The table lists lattice parameter a and maximum atomic spin moment for 8 crystals of space group P6_3/mcm that contain boron, calculated with PBE in VASP. The mean atomic mass is not a calculated result. It follows from the formula.

```
crystal  a (Å)  max. spin moment of an atom (μB)  mean atomic mass (u)
Zr5Ni3B   7.97                              0.00                 71.45
V5Ge3B    7.35                              0.00                 53.71
V5Si3B    7.21                              0.00                 38.86
Zr5Co3B   7.78                              0.00                 71.53
Mn5Ga3B   7.18                              2.54                 54.96
V5Hg3B    8.17                              1.29                 96.37
Cr5Si3B   7.00                              0.75                 39.45
Mn5In3B   7.85                              3.16                 70.00
```

The lattice parameter a of V5Hg3B, 8.17 Å, is the largest in the table. That of Cr5Si3B, 7.00 Å, is the smallest. Lattice parameter a and mean atomic mass tend to rise together: where lattice parameter a is larger, mean atomic mass is mostly higher. One exception: Zr5Ni3B, with lattice parameter a 7.97 Å, has a mean atomic mass of 71.45 u, while Zr5Co3B, with lattice parameter a 7.78 Å, has 71.53 u. So Zr5Ni3B has the larger lattice parameter a but its mean atomic mass is lower.